The table lists the maximum atomic spin moment and maximum gap near the Fermi level of 10 point defects in crystals that contain oxygen. All values were calculated with rSCAN in VASP. All structures were first relaxed with PBE.

\begin{tabular}{lrrrr}
\hline
crystal & crystal structure & defect & max. spin moment of an atom (μB) & max. gap near the Fermi level (eV) \\
\hline
ScGaO3 & R3c & Hg-doped, cell of 40 atoms & 0.112 & 2.930 \\
GaInO3 & Cm & Hg-doped, cell of 30 atoms & 0.135 & 1.091 \\
BaTiO3 & P4mm & Ba vacancy, cell of 29 atoms & 0.233 & 2.126 \\
YTaO4 & P2/c & Li interstitial, cell of 25 atoms & 0.401 & 4.528 \\
Mg5ZnO6 & P2/m & 8.33\% N & 0.440 & 3.152 \\
InHO2 & Pmn2\_1 & In vacancy, cell of 31 atoms & 0.695 & 1.632 \\
CsBe2BO3F2 & R32 & B vacancy, cell of 35 atoms & 0.755 & 4.616 \\
LiNbO3 & R3c & Nb vacancy, cell of 39 atoms & 0.882 & 1.759 \\
Lu2TaNbSi4O16 & P-4m2 & Si vacancy (site 1 of 3), cell of 23 atoms & 0.885 & 2.595 \\
LuVO4 & I4\_1/a & O vacancy, cell of 23 atoms & 1.485 & 1.852 \\
\hline
\end{tabular}

The maximum atomic spin moment ranges from 0.112 μB for Hg-doped ScGaO3 to 1.485 μB for the O vacancy in LuVO4. The maximum atomic spin moment and the maximum gap near the Fermi level show no clear relation in this table.